We report the band gaps of 11 crystals that contain calcium. The values were obtained from PBEsol0 calculations in VASP 6.6.1. All structures were first relaxed with PBEsol, a method other than the one used here. The calculations do not provide the mean atomic mass. It is obtained from the formula of each crystal.

```
crystal        structure  mean atomic mass (u)  band gap (eV)
CaCdAsBr           P-6m2                 76.83            1.1
Ba2CaTi4PbO12     I4/mmm                 45.27            3.8
CaCdAsCl           P-6m2                 65.72            1.4
CaBr2               Pnnm                 66.63            6.6
BaCaI2F2             R3m                 78.20            5.2
CaTe           rock salt                 83.84            2.9
BaCaTi2O6         P4/mmm                 36.91            4.0
Ca2TiPbO6         P4/mmm                 43.12            2.4
CaCdAsI            P-6m2                 88.58            0.4
CaI2                Pnnm                 97.96            5.2
CaTi2PbO6           Pmm2                 43.90            4.5
```

The band gap is largest for CaBr2 and smallest for CaCdAsI. The band gap does not follow the mean atomic mass in any clear way here. With mean atomic mass values of 65.72 u and 66.63 u, CaCdAsCl and CaBr2 are close in mean atomic mass. Their band gap values, 1.4 eV and 6.6 eV, are clearly apart. Moving one element down its group gives the series CaCdAsCl 1.4 eV, CaCdAsBr 1.1 eV, CaCdAsI 0.4 eV, and the band gap drops at every step. The mean band gap is 1.0 eV among the 3 crystals that contain cadmium and 4.3 eV among the others.